# Point defects in crystals that contain cobalt compared by distance to the site's neighbours and change in volume per atom

The table lists distance to the site's neighbours and change in volume per atom for 7 point defects in crystals that contain cobalt. All values were calculated with PET-OMat-S in UPET 0.3.1.

| crystal | crystal structure | defect | mean distance to neighbours (Å) | change in volume (%) |
|---|---|---|---|---|
| TaNbCo4 | F-43m | W-doped, cell of 24 atoms | 2.7897 | -0.6 |
| Al5Co2 | C2/m | 25% Fe | 2.6631 | 0.0 |
| Mn3Co3Ge2 | Amm2 | 12.5% Zn | 2.5833 | 0.3 |
| AlCoCu | P3m1 | 11.1% Pt | 2.6569 | 1.1 |
| Fe7Co | Im-3m | 7.14% Zn | 2.5038 | 1.4 |
| TiCoO3 | R-3 | Sn-doped, cell of 40 atoms | 2.0945 | 1.5 |
| Al4CoNi3 | Fmmm | 12.5% Cd | 2.5825 | 3.7 |

Sorting by change in volume per atom roughly reverses the order by distance to the site's neighbours. The crystals with a larger change in volume per atom mostly show a smaller distance to the site's neighbours. The trend fails for AlCoCu with 11.1% Pt and Mn3Co3Ge2 with 12.5% Zn. By change in volume per atom, AlCoCu with 11.1% Pt is ahead: 1.1 % against 0.3 %. By distance to the site's neighbours, the result is larger for AlCoCu with 11.1% Pt: 2.6569 Å against 2.5833 Å.